Calculations with PBE+D3(BJ) in Quantum ESPRESSO 7.5 give the band gaps of the 10 crystals of two elements listed below. The structures used here come from an earlier relaxation with PBEsol. Mean atomic masses are given by the formula of each crystal and are not results of the calculations.

| crystal | mean atomic mass (u) | band gap (eV) |
|---|---|---|
| AgAu (NiAs type) | 152.4 | 0.00 |
| CdTe (P6_422) | 120.0 | 0.18 |
| Ag3Sb (Pmmn) | 111.3 | 0.00 |
| MgAg2 (Immm) | 80.0 | 0.00 |
| CuSe2 (Pnnm) | 73.8 | 0.00 |
| AgCl (wurtzite) | 71.7 | 1.20 |
| InSi (wurtzite) | 71.5 | 0.00 |
| Sb2O3 (P-42_1c) | 58.3 | 1.83 |
| CaF2 (fluorite) | 26.0 | 7.41 |
| SiO2 (P3_221) | 20.0 | 5.84 |

In general, the band gap is smaller where the mean atomic mass is higher, though not in every case. CdTe and CuSe2 go against the tendency. With 120.0 u against 73.8 u, the mean atomic mass of CdTe is higher, while its band gap, 0.18 eV, is larger than that of CuSe2, 0.00 eV. PBE+D3(BJ) usually underestimates band gaps compared with measurement.